**Computed lattice parameter a and density for a set of crystals of space group Pmm2 that contain sulfur**

This table reports calculated lattice parameter a and density for 10 crystals of space group Pmm2 that contain sulfur. All values come from r2SCAN+rVV10 calculations performed in VASP 6.6.1.

| crystal | a (Å) | density (g/cm³) |
|---|---|---|
| Pb4Se3S | 4.299 | 8.1 |
| CdHgSeS | 4.255 | 6.5 |
| Sn4Se3S | 4.183 | 5.8 |
| MgCdSeS | 4.160 | 4.0 |
| ZnCdSeS | 4.007 | 5.1 |
| TaMoSn2S8 | 3.424 | 5.0 |
| TaReSn2S8 | 3.389 | 5.7 |
| NbReWMoS8 | 3.239 | 6.2 |
| VWMo2S8 | 3.175 | 5.3 |
| ReW2MoS8 | 3.168 | 6.9 |

Pb4Se3S shows the largest lattice parameter a in the set, 4.299 Å, while the smallest lattice parameter a, 3.168 Å, is found for ReW2MoS8. Within this set, the density offers no reliable guide to the lattice parameter a. Crystals that contain selenium, 5 in number, show a mean lattice parameter a of 4.181 Å, while the others show 3.279 Å. It should be kept in mind that such calculations do not show whether every one of these crystals can be synthesised. Some are known only on paper.